## Table of net spin moment per atom and mean nearest-neighbour distance for crystals of 5 elements

Below are 10 crystals of 5 elements with their net spin moment per atom and mean nearest-neighbour distance. The values come from PBEsol calculations in GPAW. Unlike the other columns, the mean atomic mass comes directly from the formula.

| crystal | net moment per atom (μB) | mean nearest-neighbour distance (Å) | mean atomic mass (u) |
|---|---|---|---|
| Fe2TeSO8F2 (C2) | 0.7 | 1.74 | 31.24 |
| ZrTiCoNiO6 (R3) | 0.5 | 1.97 | 35.27 |
| BaSrFeBiO6 (F-43m) | 0.3 | 2.12 | 58.58 |
| BaSrMnWO6 (F-43m) | 0.5 | 2.13 | 55.97 |
| Li2TaVGa2S8 (C2/m) | 0.1 | 2.37 | 45.84 |
| Cr3Ag2TeSe4S2 (P3) | 0.2 | 2.40 | 73.28 |
| Al6Co2NiCuPt2 (Pmm2) | 0.1 | 2.50 | 66.01 |
| CeYCu4Si2Ge2 (P4mm) | 0.0 | 2.51 | 68.46 |
| Ti2MnAl2FePd2 (P-4m2) | 0.1 | 2.59 | 59.17 |
| Ti2MnAl2FePt2 (P-4m2) | 0.1 | 2.60 | 81.33 |

The mean nearest-neighbour distance tends to fall as the net spin moment per atom rises. Compare Ti2MnAl2FePt2 with CeYCu4Si2Ge2: the net spin moment per atom is 0.1 μB and 0.0 μB respectively, so Ti2MnAl2FePt2 has the larger net spin moment per atom, yet its mean nearest-neighbour distance is larger (2.60 Å against 2.51 Å). For the 4 crystals that contain oxygen, the mean net spin moment per atom is 0.5 μB. The remaining crystals give 0.1 μB. The extremes of net spin moment per atom are Fe2TeSO8F2 with 0.7 μB and CeYCu4Si2Ge2 with 0.0 μB.